### Calculated distance to the site's neighbours and density of states near the Fermi level for point defects in crystals that contain lanthanum

Below are 7 point defects in crystals that contain lanthanum with their distance to the site's neighbours and density of states near the Fermi level. All values were calculated in VASP at the PBEsol level.

```json
[
  {"crystal": "LaCeFe2Si2", "crystal structure": "P4mm", "defect": "Ba-doped, cell of 24 atoms", "mean distance to neighbours (Å)": 3.293, "DOS within 0.4 eV of the Fermi level (states/eV per atom)": 1.345},
  {"crystal": "LaCeRu4", "crystal structure": "F-43m", "defect": "Ba-doped, cell of 24 atoms", "mean distance to neighbours (Å)": 3.258, "DOS within 0.4 eV of the Fermi level (states/eV per atom)": 1.420},
  {"crystal": "LaTi2O6", "crystal structure": "I-42m", "defect": "Sr-doped, cell of 36 atoms", "mean distance to neighbours (Å)": 2.786, "DOS within 0.4 eV of the Fermi level (states/eV per atom)": 0.500},
  {"crystal": "LaAl3Pd2", "crystal structure": "P6/mmm", "defect": "5.56% In", "mean distance to neighbours (Å)": 2.778, "DOS within 0.4 eV of the Fermi level (states/eV per atom)": 0.486},
  {"crystal": "LaAu2Si2", "crystal structure": "I4/mmm", "defect": "Sb-doped, −1% biaxial strain in the (001) plane, cell of 25 atoms", "mean distance to neighbours (Å)": 2.757, "DOS within 0.4 eV of the Fermi level (states/eV per atom)": 0.253},
  {"crystal": "SrLaCuO4", "crystal structure": "I4mm", "defect": "12.5% N", "mean distance to neighbours (Å)": 2.156, "DOS within 0.4 eV of the Fermi level (states/eV per atom)": 0.351},
  {"crystal": "LaNiBN", "crystal structure": "P4/nmm", "defect": "25% S", "mean distance to neighbours (Å)": 1.917, "DOS within 0.4 eV of the Fermi level (states/eV per atom)": 0.415}
]
```

Where the density of states near the Fermi level is higher, the distance to the site's neighbours tends to be larger as well. Against the trend, LaNiBN with 25% S has a distance to the site's neighbours of 1.917 Å, smaller than the 2.757 Å of Sb-doped LaAu2Si2, even though its density of states near the Fermi level of 0.415 states/eV per atom is higher than the 0.253 states/eV per atom of Sb-doped LaAu2Si2. Range of density of states near the Fermi level: from 0.253 states/eV per atom for Sb-doped LaAu2Si2 up to 1.420 states/eV per atom for Ba-doped LaCeRu4.